The table lists the lattice parameter b, lattice parameter c and density of states near the Fermi level of 6 crystals of space group P2/m. All values were calculated with PW91 in VASP.

| crystal | b (Å) | c (Å) | DOS within 0.2 eV of the Fermi level (states/eV per atom) |
|---|---|---|---|
| Cd4Te2SeS | 4.129 | 7.29 | 0.3 |
| Cu3AuSn4 | 4.287 | 7.33 | 0.3 |
| Cu3AuGe4 | 3.984 | 6.70 | 0.3 |
| Cu3AuSb4 | 4.291 | 7.45 | 0.4 |
| ZrW2Mo | 4.589 | 5.34 | 0.8 |
| TiNb2Re | 4.564 | 5.27 | 1.1 |

The mean density of states near the Fermi level is 0.3 states/eV per atom for the 3 crystals that contain gold. For the rest it is 0.7 states/eV per atom. The table shows a tendency. A higher density of states near the Fermi level usually comes with a larger lattice parameter b. TiNb2Re does not fit this pattern when set beside ZrW2Mo. Its density of states near the Fermi level is higher, 1.1 states/eV per atom against 0.8 states/eV per atom. Its lattice parameter b is smaller, 4.564 Å against 4.589 Å.